Below are band gaps of 10 crystals that contain nitrogen. We calculated them with ABINIT 10.8.3 at the PBE+D2 level. Structure relaxation was done separately, with PBE. The mean atomic mass follows directly from each formula.

| crystal | structure | band gap (eV) | mean atomic mass (u) |
|---|---|---|---|
| ScN | zinc blende | 2.43 | 29 |
| ScGaN2 | P3m1 | 2.07 | 36 |
| Si2Ge3SnN8 | Pm | 2.05 | 36 |
| LiAlSi2N4 | I-4 | 3.32 | 18 |
| ScIn3N4 | P-43m | 1.06 | 56 |
| GaSbN2 | P3m1 | 0.22 | 55 |
| Ge3Sn3N8 | Pm | 0.57 | 49 |
| MgGeN2 | R-3m | 2.26 | 31 |
| AlAgSi2N4 | I-4 | 1.70 | 31 |
| InN | zinc blende | 0.00 | 64 |

The largest band gap in the table belongs to LiAlSi2N4, at 3.32 eV. The smallest belongs to InN, at 0.00 eV. On the whole, the band gap is smaller in crystals whose mean atomic mass is higher. The tendency does not hold for ScGaN2 compared with AlAgSi2N4. ScGaN2 has the higher mean atomic mass, 36 u against 31 u. Its band gap of 2.07 eV is still larger than the 1.70 eV of AlAgSi2N4. The 3 crystals that contain silicon have a mean band gap of 2.36 eV. The others average 1.23 eV.

PBE+D2 tends to give band gaps that are too small compared with measurements.